Calculations with PET-MAD-S 1.6 in UPET were performed for 7 crystals of space group P3m1, and the resulting minimum optical phonon frequency, shear modulus, elastic constant C33 and elastic constant C12 are collected in the table below.

| crystal | min. optical phonon at Γ (cm⁻¹) | shear modulus (GPa) | C33 (GPa) | C12 (GPa) |
|---|---|---|---|---|
| CdSnTeSe | 44 | 6 | 40.79 | 50 |
| LiCuIBr | 36 | 7 | 41.54 | 29 |
| AlGa3Bi2As2 | 33 | 30 | 114.47 | 36 |
| Ga6Sb3AsP2 | 35 | 37 | 127.39 | 34 |
| Al2InBAs4 | 45 | 40 | 177.58 | 48 |
| Ti3VAl2N2 | 107 | 116 | 307.09 | 39 |
| AlIn2B5N8 | 54 | 107 | 700.76 | 161 |

In this set, the minimum optical phonon frequency is highest for Ti3VAl2N2 and lowest for AlGa3Bi2As2, with values of 107 cm⁻¹ and 33 cm⁻¹. For most entries, a higher shear modulus is accompanied by a higher minimum optical phonon frequency. AlGa3Bi2As2 and CdSnTeSe run against this tendency. Although AlGa3Bi2As2 has the higher shear modulus (30 GPa, compared with 6 GPa for CdSnTeSe), its minimum optical phonon frequency of 33 cm⁻¹ is lower than the 44 cm⁻¹ of CdSnTeSe. The mean minimum optical phonon frequency is 38 cm⁻¹ among the 3 crystals that contain arsenic and 60 cm⁻¹ among those that do not. No statement on whether all of these crystals can be made follows from calculations of this kind, and some of them exist only on paper.